Calculated mean nearest-neighbour distance and elastic constant C44 of crystals of three elements

We ran PET-OMAD-S calculations in UPET 0.3.1 on 12 crystals of three elements and collected their mean nearest-neighbour distance and elastic constant C44 in the table below.

| crystal | structure | mean nearest-neighbour distance (Å) | C44 (GPa) |
|---|---|---|---|
| Ni2BrN | P-4m2 | 2.00 | 16.8 |
| Nb4VC5 | R-3m | 2.18 | 182.6 |
| Al3AsP2 | P-3m1 | 2.52 | 63.3 |
| AlIn4As5 | R3m | 2.58 | 22.5 |
| TaNbGe | P3m1 | 2.61 | 59.7 |
| SrCuGe3 | I4mm | 2.61 | 33.7 |
| NbV4Mo | F-43m | 2.61 | 44.4 |
| Ti2CuAg | P4mm | 2.66 | 91.0 |
| CaAl2Te4 | P-42m | 2.69 | 2.0 |
| MgCdGe | half-Heusler | 2.76 | 26.4 |
| Ta5W4Mo | P4/mmm | 2.77 | 56.3 |
| Sr3BiN | Pm-3m | 2.80 | 41.7 |

As far as this table goes, the elastic constant C44 and the mean nearest-neighbour distance are not related in any obvious way. The 3 crystals that contain niobium have a mean elastic constant C44 of 95.6 GPa. The others average 39.3 GPa.